# Bulk modulus, transverse speed of sound, band gap and effective hole mass computed for crystals of four elements

For 17 crystals of four elements we calculated the bulk modulus, transverse speed of sound, band gap and effective hole mass with PBE, using VASP, and the results are collected in the table below.

| crystal | structure | bulk modulus (GPa) | transverse speed of sound (km/s) | band gap (eV) | hole mass (mₑ) |
|---|---|---|---|---|---|
| ZnCd2Te2Se | P3m1 | 40.5 | 1.7 | 0.37 | 0.142 |
| Al3Ga2Sb4As | Imm2 | 50.2 | 2.6 | 0.43 | 0.090 |
| B6AsP2N3 | P31m | 202.8 | 6.7 | 0.47 | 0.385 |
| MgPbTeSe | R3m | 45.5 | 1.9 | 0.55 | 0.271 |
| Be2SiGeAs4 | I-4 | 72.8 | 3.5 | 0.58 | 0.190 |
| Zn2Cd3TeSe4 | Cm | 46.6 | 1.8 | 0.58 | 0.163 |
| ScAlIn2N4 | P2/m | 186.1 | 4.1 | 0.75 | 0.465 |
| Ba2Hf2S3O3 | Fmmm | 103.8 | 3.2 | 0.86 | 0.702 |
| Zn2SiGeP4 | I-4 | 79.0 | 3.7 | 1.17 | 0.273 |
| K4Ag2AsP | Amm2 | 21.0 | 1.8 | 1.18 | 1.716 |
| Sc3AlGa2N6 | C2/m | 206.9 | 4.6 | 1.28 | 0.599 |
| CsRbTeBr6 | F-43m | 8.3 | 1.1 | 2.11 | 1.968 |
| BaNbSbO6 | P312 | 83.8 | 2.6 | 2.41 | 2.020 |
| Hf2SiSnO8 | Cmm2 | 211.3 | 3.8 | 2.73 | 2.036 |
| NaSiGeN3 | Cm | 159.0 | 4.9 | 2.89 | 1.561 |
| NaZr2BiO6 | C2/m | 46.9 | 2.5 | 3.29 | 1.829 |
| Y2TaNbO8 | C2 | 142.0 | 3.1 | 3.72 | 1.808 |

The highest transverse speed of sound in the table belongs to B6AsP2N3, at 6.7 km/s, while CsRbTeBr6 has the lowest, at 1.1 km/s. The bulk modulus and the transverse speed of sound broadly rise together: a higher bulk modulus usually comes with a higher transverse speed of sound. Hf2SiSnO8 and NaSiGeN3 run against this tendency. Although the bulk modulus of Hf2SiSnO8 is higher, 211.3 GPa as against 159.0 GPa, its transverse speed of sound (3.8 km/s) is lower than that of NaSiGeN3 (4.9 km/s). A further case is Y2TaNbO8 compared with Zn2SiGeP4: the bulk modulus of Y2TaNbO8 is higher (142.0 GPa against 79.0 GPa), and still its transverse speed of sound of 3.1 km/s is lower than the 3.7 km/s found for Zn2SiGeP4. The mean transverse speed of sound is 5.1 km/s among the 4 crystals that contain nitrogen and 2.6 km/s among those that do not.

Some of these crystals exist only on paper, and calculations like these do not show which of them can be made.